Runs with MACE-MPA-0 in MACE 0.3.16 give the shear modulus and volume per atom of 7 crystals that contain titanium shown below.

| crystal | shear modulus (GPa) | volume per atom (Å³) |
|---|---|---|
| Sr2ZrTiO6 (P4/mmm) | 94.1 | 13.5 |
| TiSnO4 (Pmmm) | 90.4 | 11.6 |
| HfTiSi2Ge2 (C2) | 87.1 | 16.0 |
| Na2TiO3 (Immm) | 77.3 | 11.0 |
| TiVGe (I4/mmm) | 76.8 | 15.1 |
| TiNbO4 (Pc) | 70.5 | 10.3 |
| K2TiSb2S6 (P-3) | 13.1 | 26.7 |

Knowing the volume per atom of a crystal here says little about its shear modulus. Of all entries, K2TiSb2S6 shows the lowest shear modulus, 13.1 GPa, and Sr2ZrTiO6 the highest shear modulus, 94.1 GPa. Averaged over the 4 crystals that contain oxygen, the shear modulus is 83.1 GPa. The others average 59.0 GPa.